**Surface energy, ionisation energy, electron affinity and mean nearest-neighbour distance computed for films with (100) faces**

This table lists the surface energy, ionisation energy, electron affinity and mean nearest-neighbour distance of 14 films with (100) faces, calculated with PBEsol in the unnamed code.

| crystal | crystal structure | film | surface energy (J/m²) | ionisation energy (eV) | electron affinity (eV) | mean nearest-neighbour distance (Å) |
|---|---|---|---|---|---|---|
| SrCl2(100) | Pnnm | 13.2 Å | 0.261 | 7.518 | 2.5 | 2.8275 |
| CuBiTeO(100) | P4/nmm | 8.0 Å | 0.397 | 3.796 | 3.7 | 2.3252 |
| MgBi2O6(100) | P4_2/mnm | 7.3 Å | 1.030 | 7.849 | 7.0 | 2.0465 |
| Zn4CdTe4Se(100) | Imm2 | 8.6 Å | 0.328 | 5.321 | 3.6 | 2.5360 |
| CuAsS(100) | Pnma | 11.3 Å | 0.487 | 4.358 | 4.2 | 2.2357 |
| ZrSe2(100) | P2_1/c | 6.4 Å | 0.136 | 5.126 | 5.1 | 2.6116 |
| BaSrCa2Sb2O(100) | I4mm | 9.6 Å | 0.862 | 2.571 | 2.2 | 2.7165 |
| Al2In2S5O(100) | C2 | 13.6 Å | 0.540 | 5.685 | 4.7 | 2.2163 |
| YAl2N3(100) | P2_1/m | 11.1 Å | 2.925 | 2.895 | 2.8 | 1.9515 |
| MgZn4S5(100) | Imm2 | 5.7 Å | 0.579 | 6.019 | 3.5 | 2.2803 |
| SrS3(100) | Aea2 | 10.1 Å | 0.322 | 4.463 | 3.5 | 2.2925 |
| WO3(100) | P4/ncc | 13.1 Å | 0.915 | 8.602 | 7.5 | 1.7949 |
| SrCaO4(100) | I422 | 7.3 Å | 1.014 | 3.660 | 1.3 | 1.8113 |
| In2BAs3(100) | Imm2 | 7.8 Å | 0.432 | 4.799 | 4.3 | 2.2468 |

Of the crystals listed, YAl2N3(100) has the highest surface energy (2.925 J/m²) and ZrSe2(100) the lowest (0.136 J/m²). The surface energy and the mean nearest-neighbour distance broadly move in opposite directions: where the surface energy is higher, the mean nearest-neighbour distance is usually smaller. One case that departs from this is BaSrCa2Sb2O(100), whose surface energy of 0.862 J/m² exceeds the 0.322 J/m² of SrS3(100), while its mean nearest-neighbour distance of 2.7165 Å is larger than the 2.2925 Å of SrS3(100).